## Crystals that contain cobalt: calculated formation energy, volume per atom and density

We calculated the formation energy, volume per atom and density of 8 crystals that contain cobalt with MACE-MPA-0 as implemented in MACE, and the table that follows reports the values obtained. No calculation was needed for the mean atomic mass, which is obtained directly from the chemical formula.

```
crystal     structure  mean atomic mass (u)  formation energy (eV/atom)  volume per atom (Å³)  density (g/cm³)
MnFe2CoNi8     P4/mmm                    58                       -0.08                11.238             8.56
Co2SiGe        P4/mmm                    55                       -0.24                11.310             8.02
FeCo            Fd-3m                    57                        0.05                11.554             8.25
Al3Co3Ni2        P4mm                    47                       -0.22                11.952             6.51
Co2Ni2Pt          R3m                    86                        0.03                12.240            11.68
Co2Rh           P-6m2                    74                        0.05                12.332             9.91
TiCo2MoSi2     Pmn2_1                    53                       -0.70                12.646             6.96
CoNiSiGe           Pm                    55                       -0.40                12.657             7.16
```

The formation energy and the density broadly rise together: crystals whose formation energy is higher usually also have a higher density. Not all crystals follow the trend, as Al3Co3Ni2 and CoNiSiGe show. The formation energy is higher for Al3Co3Ni2 (-0.22 eV/atom versus -0.40 eV/atom), but the density of Al3Co3Ni2, 6.51 g/cm³, is lower than that of CoNiSiGe, 7.16 g/cm³.